Results for crystals that contain molybdenum: mean nearest-neighbour distance and density of states near the Fermi level

The table lists mean nearest-neighbour distance and density of states near the Fermi level for 12 crystals that contain molybdenum, calculated with rVV10 in the unnamed code.

| crystal | structure | mean nearest-neighbour distance (Å) | DOS within 0.2 eV of the Fermi level (states/eV per atom) |
|---|---|---|---|
| TaMoTe2S2 | P3m1 | 2.59 | 0.58 |
| TaMoSe4 | Cm | 2.59 | 0.60 |
| MoSnSe4 | P-6m2 | 2.69 | 0.32 |
| NbMoSeS3 | Pm | 2.47 | 0.52 |
| NbMoSe3S | P3m1 | 2.56 | 0.48 |
| MoSe3 | Cmcm | 2.42 | 0.58 |
| NbMoSe4 | Cm | 2.59 | 0.60 |
| ReMoO6 | Amm2 | 1.82 | 0.18 |
| NbMoTeSe3 | P3m1 | 2.64 | 0.61 |
| NbMoSe4 | P-6m2 | 2.60 | 0.49 |
| MoSnSeS3 | Pm | 2.49 | 0.45 |
| VMoCl6 | P-31m | 2.41 | 0.59 |

Across these crystals, the density of states near the Fermi level says little about the mean nearest-neighbour distance. The mean nearest-neighbour distance spans from 1.82 Å for ReMoO6 to 2.69 Å for MoSnSe4.